A table of density, elastic constant C13 and elastic constant C44 for crystals of space group P3m1

Here are the density, elastic constant C13 and elastic constant C44 I calculated for 12 crystals of space group P3m1, using PET-OMAD-S as implemented in UPET 0.3.1.

```
crystal	density (g/cm³)	C13 (GPa)	C44 (GPa)
MgHg3Se2S2	6.68	38.0	9.53
AlIn2BiP2	5.42	38.8	12.14
Cd3Te2Se	5.78	30.0	12.16
MgPbAs2	5.48	18.6	13.13
Zn3Hg3Se5S	6.81	40.2	17.26
BaSrAlGa3	4.74	17.5	23.39
Ca2Mg4Bi3P	5.10	22.8	29.32
CdGeN2	6.61	88.6	41.79
Y3Sc2InAs6	5.72	55.1	44.14
AlB5Sb6	5.80	47.7	45.76
HfTiNb2C2N2	9.00	134.3	95.47
ZrHf2BC2	10.36	121.9	164.00
```

The density and the elastic constant C13 broadly go together here, so that a higher density usually comes with a higher elastic constant C13. MgHg3Se2S2 and Y3Sc2InAs6 go against the trend. With a density of 6.68 g/cm³, MgHg3Se2S2 lies above Y3Sc2InAs6 at 5.72 g/cm³, while its elastic constant C13 is lower, at 38.0 GPa against 55.1 GPa. Of all the crystals in the table, ZrHf2BC2 has the highest density, at 10.36 g/cm³, while BaSrAlGa3 has the lowest, at 4.74 g/cm³. A similar density does not guarantee a similar elastic constant C13: MgHg3Se2S2 and CdGeN2 have densities of 6.68 g/cm³ and 6.61 g/cm³ but elastic constants C13 of 38.0 GPa and 88.6 GPa. The 3 crystals that contain aluminium have a mean density of 5.32 g/cm³, while the others average 6.84 g/cm³.